## Crystals of space group Im-3m that contain beryllium, calculated density and volume per atom

The table below lists the density and volume per atom of 9 crystals of space group Im-3m that contain beryllium, calculated with PBE in the unnamed plane-wave code. We did not compute the mean atomic mass. It was obtained from the chemical formula.

| crystal | mean atomic mass (u) | density (g/cm³) | volume per atom (Å³) |
|---|---|---|---|
| BeH4 | 3 | 0.886 | 4.89 |
| BeH2 | 4 | 0.478 | 12.77 |
| Be | 9 | 1.401 | 10.68 |
| Be4Te | 33 | 3.164 | 17.18 |
| Be3AgS4 | 33 | 3.801 | 14.37 |
| K4BeCl3 | 34 | 1.883 | 29.96 |
| Be4Sb3 | 57 | 5.037 | 18.90 |
| Lu3HfBe4 | 92 | 8.821 | 17.40 |
| BeTe3 | 98 | 5.987 | 27.17 |

On the whole, the mean atomic mass tended to be higher where the volume per atom was larger. The trend did not hold for K4BeCl3 and Lu3HfBe4: K4BeCl3 had the larger volume per atom (29.96 Å³, against 17.40 Å³ for Lu3HfBe4), but its mean atomic mass, 34 u, was lower than that of Lu3HfBe4, 92 u. Volumes from PBE tend to be slightly larger than measured ones, which makes the densities slightly too low.